**Calculated mean nearest-neighbour distance and density of crystals of space group P6_3/m**

The following table contains calculated mean nearest-neighbour distance and density for 9 crystals of space group P6_3/m. All calculations used PET-OMAD-S and were run in UPET 0.3.1.

```
crystal   mean nearest-neighbour distance (Å)  density (g/cm³)
LaCl3                                    2.96              3.7
RbMo3Te3                                 2.86              6.6
BaMo3Se3                                 2.73              7.2
Sn3As4                                   2.64              5.0
InMo3S3                                  2.55              6.2
Sn3P4                                    2.52              4.0
BBr3                                     2.34              3.6
Si3P4                                    2.24              2.3
Si3N4                                    1.74              3.2
```

There is a broad tendency for the density to increase with the mean nearest-neighbour distance: entries with a larger mean nearest-neighbour distance mostly show a higher density. LaCl3 and InMo3S3 provide a counterexample. The mean nearest-neighbour distance of LaCl3 is larger (2.96 Å against 2.55 Å), but the density of LaCl3 is lower (3.7 g/cm³ against 6.2 g/cm³).